For 11 crystals of space group Cm that contain nitrogen, the minimum optical phonon frequency and Young's modulus given here come from PET-OMat-S calculations run in UPET.

| crystal | min. optical phonon at Γ (cm⁻¹) | Young's modulus (GPa) |
|---|---|---|
| ScAl3Ga2N6 | 142.6 | 229.42 |
| Al3Ga3P2N4 | 136.9 | 204.70 |
| TaNb3C2N2 | 126.8 | 181.89 |
| Sc2Al3InN6 | 100.9 | 294.90 |
| AlWMo2N4 | 98.4 | 132.60 |
| Y3Al5N8 | 93.8 | 142.42 |
| YSc2AlIn2N6 | 76.4 | 117.79 |
| WMoN3F3 | 51.3 | 112.79 |
| GaInAsN | 49.1 | 98.00 |
| Al3In3P2N4 | 47.9 | 110.68 |
| Al2In6PN7 | 47.1 | 125.83 |

Where the Young's modulus is higher, the minimum optical phonon frequency is mostly higher too. The tendency does not hold for Sc2Al3InN6 and Al3Ga3P2N4. With a higher Young's modulus (294.90 GPa against 204.70 GPa), Sc2Al3InN6 still has a lower minimum optical phonon frequency (100.9 cm⁻¹ against 136.9 cm⁻¹).

The mean Young's modulus is 214.04 GPa for the 3 crystals that contain scandium and 138.61 GPa for all others. Among these crystals, the highest Young's modulus belongs to Sc2Al3InN6 and the lowest Young's modulus to GaInAsN.